**The lattice parameter a, formation energy and band gap of crystals of space group I-42d that contain tellurium**

Listed below are 10 crystals of space group I-42d that contain tellurium together with their lattice parameter a, formation energy and band gap, as calculated with HSE06 using the unnamed code. The mean atomic mass in the table is not a calculated result but follows directly from the chemical formula.

| crystal | a (Å) | formation energy (eV/atom) | mean atomic mass (u) | band gap (eV) |
|---|---|---|---|---|
| LiAlTe2 | 6.37 | -0.86 | 72.28 | 3.13 |
| ScCuTe2 | 6.25 | -0.83 | 90.93 | 1.90 |
| MgZnTe2 | 6.32 | -0.82 | 86.22 | 2.70 |
| NaGaTe2 | 7.10 | -0.71 | 86.98 | 2.32 |
| Lu2GeTe | 6.59 | -0.71 | 137.54 | 0.94 |
| Lu2SnTe | 6.72 | -0.57 | 149.06 | 0.78 |
| HgZnTe2 | 6.36 | -0.45 | 130.29 | 0.95 |
| InCuTe2 | 6.25 | -0.43 | 108.39 | 1.03 |
| GaCuTe2 | 6.06 | -0.43 | 97.12 | 1.32 |
| GaAgTe2 | 6.38 | -0.40 | 108.20 | 1.19 |

The largest lattice parameter a in the table belongs to NaGaTe2 (7.10 Å), the smallest to GaCuTe2 (6.06 Å). Here the mean atomic mass varies without clear regard to the lattice parameter a.

A mean lattice parameter a of 6.19 Å is found for the 3 crystals that contain copper, compared with 6.55 Å for the rest. With a lattice parameter a of 6.32 Å for MgZnTe2 and 6.36 Å for HgZnTe2, the two crystals are almost equal in this respect. Their mean atomic mass, however, is 86.22 u and 130.29 u.